### Table: lattice parameter a and formation energy for crystals of space group Pm-3m that contain nitrogen

I calculated the lattice parameter a and formation energy of 14 crystals of space group Pm-3m that contain nitrogen with PET-MAD-S 1.6 in UPET 0.3.1. The results are in the table.

| crystal | a (Å) | formation energy (eV/atom) |
|---|---|---|
| AlIn3N4 | 4.535 | -0.152 |
| Mg3H3N | 4.174 | -0.536 |
| YSc3N | 4.630 | -0.683 |
| Cu3NF3 | 4.164 | -0.845 |
| Al3InN4 | 4.238 | -0.865 |
| Y3ZnN | 4.768 | -0.922 |
| La3InN | 5.108 | -1.066 |
| Ti3InN4 | 4.360 | -1.259 |
| Sc3InN | 4.453 | -1.289 |
| ZrNb3N4 | 4.467 | -1.316 |
| HfNb3N4 | 4.449 | -1.326 |
| TiNb3N4 | 4.380 | -1.342 |
| Th3YN4 | 5.083 | -1.814 |
| Sc3AlN4 | 4.401 | -1.926 |

Sorting by formation energy does not sort the lattice parameter a in any recognizable way. Of the crystals in the table, La3InN has the largest lattice parameter a, 5.108 Å, and Cu3NF3 the smallest lattice parameter a, 4.164 Å. Averaged over the 3 crystals that contain yttrium, the lattice parameter a is 4.827 Å, against 4.430 Å for the rest. Along TiNb3N4 4.380 Å, ZrNb3N4 4.467 Å, HfNb3N4 4.449 Å, where only one element moves down a group, the lattice parameter a does not change in one direction.